## Crystals of four elements: calculated formation energy, density and volume per atom

This table gives formation energy, density and volume per atom for 11 crystals of four elements. The values are not measured. They were calculated with LDA, using VASP 6.6.1. The column with the mean atomic mass was not calculated. It is obtained from the formula of each crystal.

| crystal | structure | mean atomic mass (u) | formation energy (eV/atom) | density (g/cm³) | volume per atom (Å³) |
|---|---|---|---|---|---|
| Hf2TiVO8 | Pmmm | 48.65 | -3.45 | 7.378 | 10.9 |
| Ba2TaSnO6 | P4/mmm | 67.03 | -2.96 | 7.687 | 14.5 |
| YBiCl2O2 | P2_1/m | 66.80 | -2.53 | 6.512 | 17.0 |
| RbVNiO6 | Imma | 32.34 | -1.56 | 4.440 | 12.1 |
| Ta2Nb3VN6 | P3 | 64.63 | -1.51 | 10.014 | 10.7 |
| KTlTeCl6 | F-43m | 64.86 | -1.19 | 4.166 | 25.9 |
| Al8CuPtRu6 | Pmmm | 67.56 | -0.69 | 8.595 | 13.1 |
| TiTa5Al2C4 | P3m1 | 87.89 | -0.67 | 11.398 | 12.8 |
| Li2NbOsSe6 | R3 | 77.08 | -0.52 | 6.671 | 19.2 |
| Cs2Cd3SN2 | P6/mmm | 82.89 | 0.14 | 4.173 | 33.0 |
| Ga2InBSb4 | P3m1 | 94.01 | 0.19 | 5.896 | 26.5 |

Crystals with a higher mean atomic mass mostly have a higher formation energy as well. This is a tendency, not a strict rule. Compare Ba2TaSnO6 and Ta2Nb3VN6. Ba2TaSnO6 has the higher mean atomic mass, 67.03 u against 64.63 u. Its formation energy, however, is lower: -2.96 eV/atom against -1.51 eV/atom. The 4 crystals that contain oxygen have a mean formation energy of -2.62 eV/atom. The mean for the other crystals is -0.61 eV/atom.

Densities from LDA are usually slightly higher than measured, because the calculated volumes are slightly smaller.